The table below lists the density, volume per atom, band gap and formation energy of 10 crystals that contain gallium. I calculated all values with PBE+D3 in SIESTA.

| crystal | density (g/cm³) | volume per atom (Å³) | band gap (eV) | formation energy (eV/atom) |
|---|---|---|---|---|
| Ga3InSb3As (Amm2) | 5.30 | 29.91 | 0.00 | -0.15 |
| AlGa2InSb4 (P3m1) | 5.10 | 31.29 | 0.00 | -0.13 |
| Al2GaSb2As5 (Cm) | 4.70 | 26.24 | 0.00 | -0.11 |
| AlGa2InAs4 (P3m1) | 4.83 | 24.96 | 0.00 | -0.34 |
| AlGa4SbAs4 (I-4m2) | 4.88 | 24.75 | 0.29 | -0.34 |
| Ga8Te3Se3S2 (Pm) | 4.75 | 27.14 | 0.50 | -0.53 |
| AlGaAg2Te4 (I-4) | 5.52 | 30.94 | 0.76 | -0.26 |
| AlGa2InP4 (P3m1) | 3.80 | 22.13 | 0.88 | -0.41 |
| AlGa5P6 (Cm) | 3.72 | 20.86 | 1.41 | -0.46 |
| Al7GaP8 (R3m) | 2.53 | 20.81 | 1.50 | -0.62 |

No crystal in the table has a formation energy above that of Al2GaSb2As5 (-0.11 eV/atom) or below that of Al7GaP8 (-0.62 eV/atom). Crystals with a larger band gap mostly have a lower formation energy. Not every pair fits. The formation energy of AlGa2InP4 is higher than that of Ga8Te3Se3S2 (-0.41 eV/atom against -0.53 eV/atom), although the band gap of AlGa2InP4 is larger (0.88 eV against 0.50 eV).